### Crystals that contain lithium: formation energy and shear modulus

We calculated the formation energy and shear modulus of 7 crystals that contain lithium with MACE-MPA-0, using MACE, and the results are listed below.

```json
[
  {"crystal": "Li3Ag2BrCl4", "structure": "R3m", "formation energy (eV/atom)": -1.35, "shear modulus (GPa)": 5.3},
  {"crystal": "LiInAsCl", "structure": "R3m", "formation energy (eV/atom)": -0.92, "shear modulus (GPa)": 14.5},
  {"crystal": "Na7LiSe4", "structure": "P-43m", "formation energy (eV/atom)": -1.09, "shear modulus (GPa)": 15.7},
  {"crystal": "Li9Sn4", "structure": "P6_3/mmc", "formation energy (eV/atom)": -0.38, "shear modulus (GPa)": 18.3},
  {"crystal": "Li4CdAu2Sn", "structure": "R3m", "formation energy (eV/atom)": -0.48, "shear modulus (GPa)": 20.0},
  {"crystal": "LiAlAg2", "structure": "P4/mmm", "formation energy (eV/atom)": -0.19, "shear modulus (GPa)": 23.8},
  {"crystal": "Li9Sb2As", "structure": "Cmcm", "formation energy (eV/atom)": -0.64, "shear modulus (GPa)": 27.1}
]
```

If you compare pairs of crystals, the one with the higher formation energy mostly also has the higher shear modulus. The tendency does not hold for Li9Sn4 and Li9Sb2As. The formation energy of Li9Sn4 is -0.38 eV/atom and that of Li9Sb2As is -0.64 eV/atom, but the shear modulus of Li9Sn4 (18.3 GPa) is lower than that of Li9Sb2As (27.1 GPa). The highest shear modulus in the table belongs to Li9Sb2As (27.1 GPa). The lowest shear modulus belongs to Li3Ag2BrCl4 (5.3 GPa).